Shear modulus, maximum zone-centre phonon frequency without LO shift and bulk modulus of crystals that contain palladium

The following table summarizes the shear modulus, maximum zone-centre phonon frequency without LO shift and bulk modulus of 10 crystals that contain palladium, as calculated with LAMMPS 22 Jul 2025 at the EAM level.

```json
[
  {"crystal": "Pd5Pt3 (R-3m)", "shear modulus (GPa)": 63.57, "max. phonon at Γ, no LO shift (cm⁻¹)": 229.40, "bulk modulus (GPa)": 256.81},
  {"crystal": "Co3Pd4 (C2/m)", "shear modulus (GPa)": 54.86, "max. phonon at Γ, no LO shift (cm⁻¹)": 244.55, "bulk modulus (GPa)": 194.03},
  {"crystal": "Fe2Co3Pd3 (Pmmm)", "shear modulus (GPa)": 56.40, "max. phonon at Γ, no LO shift (cm⁻¹)": 260.49, "bulk modulus (GPa)": 176.65},
  {"crystal": "Au6PdPt (P4/mmm)", "shear modulus (GPa)": 32.39, "max. phonon at Γ, no LO shift (cm⁻¹)": 141.48, "bulk modulus (GPa)": 174.99},
  {"crystal": "Co3Ni3Pd (R3)", "shear modulus (GPa)": 60.87, "max. phonon at Γ, no LO shift (cm⁻¹)": 272.85, "bulk modulus (GPa)": 170.87},
  {"crystal": "Fe2Pd3 (R-3m)", "shear modulus (GPa)": 52.11, "max. phonon at Γ, no LO shift (cm⁻¹)": 249.19, "bulk modulus (GPa)": 165.10},
  {"crystal": "FeCo2Pd (P-6m2)", "shear modulus (GPa)": 50.05, "max. phonon at Γ, no LO shift (cm⁻¹)": 291.06, "bulk modulus (GPa)": 159.94},
  {"crystal": "Fe4NiPd2Pt (C2/m)", "shear modulus (GPa)": 51.27, "max. phonon at Γ, no LO shift (cm⁻¹)": 267.80, "bulk modulus (GPa)": 157.58},
  {"crystal": "AlPd3 (Cu3Au type)", "shear modulus (GPa)": 43.30, "max. phonon at Γ, no LO shift (cm⁻¹)": 276.57, "bulk modulus (GPa)": 152.89},
  {"crystal": "CoNi2Pd (P-6m2)", "shear modulus (GPa)": 53.67, "max. phonon at Γ, no LO shift (cm⁻¹)": 292.99, "bulk modulus (GPa)": 152.47}
]
```

On the whole, crystals with a higher maximum zone-centre phonon frequency without LO shift are found to have a lower bulk modulus. This tendency does not hold for Co3Pd4 and Au6PdPt. Although Co3Pd4 has the higher maximum zone-centre phonon frequency without LO shift of the two (244.55 cm⁻¹ against 141.48 cm⁻¹), its bulk modulus, 194.03 GPa, is higher than that of Au6PdPt, 174.99 GPa. The 3 crystals that contain platinum have a mean maximum zone-centre phonon frequency without LO shift of 212.89 cm⁻¹, compared with 269.67 cm⁻¹ for the others.